# Calculated basal-plane Drude plasma energy and c-axis product of resistivity and mean free path for crystals of two elements

Using SIESTA with LDA, we computed the basal-plane Drude plasma energy and c-axis product of resistivity and mean free path of 15 crystals of two elements. The table gives the values.

```
crystal  structure  basal-plane Drude plasma energy (eV)  c-axis product of resistivity and mean free path (×10⁻¹⁶ Ω m²)
MoSi2       I4/mmm                                  2.22                                                          40.760
TiH2        I4/mmm                                  3.14                                                          13.157
PtSe2    CdI2 type                                  3.21                                                          27.728
PdTe2    CdI2 type                                  6.06                                                          13.126
Pt2Si       I4/mmm                                  6.19                                                           6.208
ZnPd        P4/mmm                                  6.49                                                           7.068
AuPd        P4/mmm                                  6.79                                                          11.600
AuRh        P4/mmm                                  6.93                                                           5.160
RhW         P4/mmm                                  7.61                                                           8.261
RuRe       WC type                                  7.62                                                           4.870
PdPt        P4/mmm                                  8.02                                                           4.264
CuPt2    CdI2 type                                  8.25                                                           7.053
Al2Cu    CdI2 type                                  8.36                                                          12.699
PtIr          R-3m                                  8.54                                                           3.801
RhIr          R-3m                                 10.23                                                           3.731
```

The c-axis product of resistivity and mean free path was largest for MoSi2 (40.760 ×10⁻¹⁶ Ω m²) and smallest for RhIr (3.731 ×10⁻¹⁶ Ω m²). Crystals with a larger c-axis product of resistivity and mean free path mostly had a lower basal-plane Drude plasma energy, though not in every case. The trend did not hold for Al2Cu and Pt2Si: Al2Cu had the larger c-axis product of resistivity and mean free path (12.699 ×10⁻¹⁶ Ω m², against 6.208 ×10⁻¹⁶ Ω m² for Pt2Si), but its basal-plane Drude plasma energy, 8.36 eV, was higher than that of Pt2Si, 6.19 eV.